Each row is one of 11 crystals that contain ruthenium. The volume per atom, maximum zone-centre phonon frequency without LO shift, minimum optical phonon frequency and density come from calculations with SevenNet-l3i5. The program was SevenNet.

```
crystal	volume per atom (Å³)	max. phonon at Γ, no LO shift (cm⁻¹)	min. optical phonon at Γ (cm⁻¹)	density (g/cm³)
VFeRu2 (Heusler)	13.5	148.94	79	9.47
PtRhRu2 (I4/mmm)	14.5	195.01	104	14.36
IrRu (WC type)	14.3	196.48	132	17.09
RuW7 (Im-3m)	16.1	213.30	102	17.93
IrRu5 (R32)	14.0	222.65	98	13.75
CoIrRu2Si8 (R3m)	14.5	430.91	59	6.48
CaRuO3 (I4/mcm)	11.8	582.76	-152	5.33
RuMoCN (P6_3mc)	10.8	623.41	-103	8.61
Ba3TaRu2O9 (P4/mmm)	13.7	638.48	63	7.57
CrRuCN (P6_3mc)	9.7	673.13	-77	7.69
Ca2RuSnO6 (P4/mmm)	12.8	782.68	-149	5.12
```

Compare the minimum optical phonon frequency with the maximum zone-centre phonon frequency without LO shift. In most cases the crystal whose minimum optical phonon frequency is higher has the lower maximum zone-centre phonon frequency without LO shift. CrRuCN and CaRuO3 break the pattern. With −77 cm⁻¹ against −152 cm⁻¹, CrRuCN has the higher minimum optical phonon frequency. Its maximum zone-centre phonon frequency without LO shift of 673.13 cm⁻¹ is higher than the 582.76 cm⁻¹ of CaRuO3. Another counter-example is IrRu compared with VFeRu2. The higher minimum optical phonon frequency belongs to IrRu, with 132 cm⁻¹ against 79 cm⁻¹. Even so, IrRu has a maximum zone-centre phonon frequency without LO shift of 196.48 cm⁻¹, which is higher than the 148.94 cm⁻¹ of VFeRu2. Look for negative frequencies first. Each one is an imaginary frequency, and even one is enough to show that the structure is unstable in this form.